### A computational survey of band gap, formation energy and mean nearest-neighbour distance in crystals that contain thallium

This table lists 9 crystals that contain thallium together with their band gap, formation energy and mean nearest-neighbour distance, each computed with PBE as implemented in VASP 6.6.1.

| crystal | structure | band gap (eV) | formation energy (eV/atom) | mean nearest-neighbour distance (Å) |
|---|---|---|---|---|
| La2AlTlO6 | P4/mmm | 0.195 | −2.349 | 2.115 |
| ZnTl2SiS4 | C2/m | 0.768 | −0.433 | 2.505 |
| ZnTl2Cl4 | P2_1 | 3.975 | −1.132 | 2.555 |
| TiZnTl2S4 | C2/m | 0.440 | −0.728 | 2.590 |
| GaTlTeSe | C2 | 0.150 | −0.274 | 2.737 |
| Li2AlTl | Heusler | 0.000 | −0.128 | 2.872 |
| Na4Tl2SeC | R-3m | 0.000 | 0.186 | 2.886 |
| TlAgTe | Pnma | 0.631 | −0.216 | 3.018 |
| InTlBi2 | P4/mmm | 0.000 | 0.020 | 3.470 |

The mean band gap is 1.728 eV for the 3 crystals that contain zinc and 0.163 eV for all others. The formation energy and the band gap broadly move in opposite directions: where the former is higher, the latter is usually smaller. ZnTl2SiS4 and La2AlTlO6 run counter to this tendency. The formation energy of ZnTl2SiS4 (−0.433 eV/atom) exceeds that of La2AlTlO6 (−2.349 eV/atom), whereas the band gap of ZnTl2SiS4 (0.768 eV) is larger than that of La2AlTlO6 (0.195 eV).